For 10 crystals of space group P3m1, the effective electron masses given below were obtained from PBE calculations carried out in Quantum ESPRESSO. Prior to these calculations, all structures were relaxed with PBEsol. Of the quantities in the table, the mean atomic mass alone is fixed by the formula and is not a calculated result.

```
crystal     mean atomic mass (u)  electron mass (mₑ)
Al2InSb3                   89.01               0.052
Al2InAs3                   65.59               0.069
ZnCdHgS3                   79.09               0.083
Zn4TeSe3                   78.25               0.097
Zn2Cd4SeS5                 68.31               0.122
GaBP2                      35.62               0.325
Al2InP3                    43.62               0.351
TiGeC2                     36.13               0.672
Si3SnO8                    27.58               0.769
HfSi5C6                    32.58               0.940
```

No crystal in the table exceeds the effective electron mass of HfSi5C6 (0.940 mₑ), and none falls below that of Al2InSb3 (0.052 mₑ). Mean atomic mass and effective electron mass are negatively correlated in this set: crystals whose mean atomic mass is higher mostly have a smaller effective electron mass. This does not apply to every pair. Zn4TeSe3 has a higher mean atomic mass than Al2InAs3 (78.25 u and 65.59 u) and nevertheless a larger effective electron mass (0.097 mₑ and 0.069 mₑ).